### Effective hole mass, band gap and effective electron mass for a set of crystals that contain aluminium

The table lists effective hole mass, band gap and effective electron mass for 16 crystals that contain aluminium. All values were calculated with mBJ in VASP. The crystal structures were relaxed beforehand with PBEsol.

| crystal | structure | hole mass (mₑ) | band gap (eV) | electron mass (mₑ) |
|---|---|---|---|---|
| AlInSe3 | R-3c | 0.2 | 0.71 | 0.09 |
| Al2SbAs | Cm | 0.3 | 1.27 | 0.17 |
| AlGa2BAs4 | Pm | 0.2 | 0.85 | 0.17 |
| Al3Ga4N7 | R3m | 0.8 | 3.43 | 0.29 |
| YScAlN3 | P3m1 | 0.5 | 1.25 | 0.38 |
| Al2BP3 | I-4m2 | 0.4 | 1.62 | 0.40 |
| YSc2Al3N6 | P2/m | 0.4 | 1.69 | 0.41 |
| Mg3AlGaO6 | R3m | 6.5 | 5.15 | 0.46 |
| ScAl2InO6 | R3 | 2.9 | 5.42 | 0.52 |
| YAl5N6 | P2/m | 0.6 | 2.87 | 0.53 |
| LiAlO2 | P4_12_12 | 3.1 | 6.93 | 0.56 |
| Al2GaF9 | P4/mmm | 3.5 | 8.91 | 0.77 |
| ScAl2InO6 | I-42m | 1.3 | 3.49 | 0.78 |
| ScAl6GaN8 | C2/m | 0.6 | 3.67 | 0.80 |
| Sc2AlBiO6 | Cm | 1.4 | 2.57 | 1.12 |
| LuTa2AlO8 | Immm | 1.5 | 3.70 | 1.22 |

Where the band gap is larger, the effective hole mass is usually larger too. The tendency does not hold for ScAl6GaN8 and Sc2AlBiO6. ScAl6GaN8 has a larger band gap (3.67 eV vs. 2.57 eV). Its effective hole mass is nonetheless smaller (0.6 mₑ vs. 1.4 mₑ). For the band gap, AlInSe3 marks the low end of the table and Al2GaF9 the high end.